The table gives the effective electron mass, net spin moment per atom and effective hole mass of 8 crystals that contain tellurium, all of which I computed at the PBE level using VASP 6.6.1.

```
crystal	electron mass (mₑ)	net moment per atom (μB)	hole mass (mₑ)
MnCdTe2 (P3m1)	1.176	1.25	0.2
Cs2MnSnTe4 (Fddd)	0.353	0.62	0.4
MnZnCd2Te4 (Cm)	0.062	0.62	0.2
MnCd4Te5 (Imm2)	0.053	0.50	0.2
K4MnZnTe4 (I222)	1.451	0.50	0.7
Mg5MnTe4Se2 (Cm)	1.399	0.42	0.5
NaMn2InTe4 (I-42m)	0.932	0.00	1.4
MnAl2Te4 (I-42m)	0.712	0.00	0.7
```

The 3 crystals that contain cadmium have a mean net spin moment per atom of 0.79 μB, against 0.31 μB for the rest. A larger effective hole mass mostly goes along with a smaller net spin moment per atom in this set. Compare Cs2MnSnTe4 and MnCd4Te5. The effective hole mass of Cs2MnSnTe4 is larger (0.4 mₑ against 0.2 mₑ), but its net spin moment per atom is larger (0.62 μB against 0.50 μB), contrary to the tendency.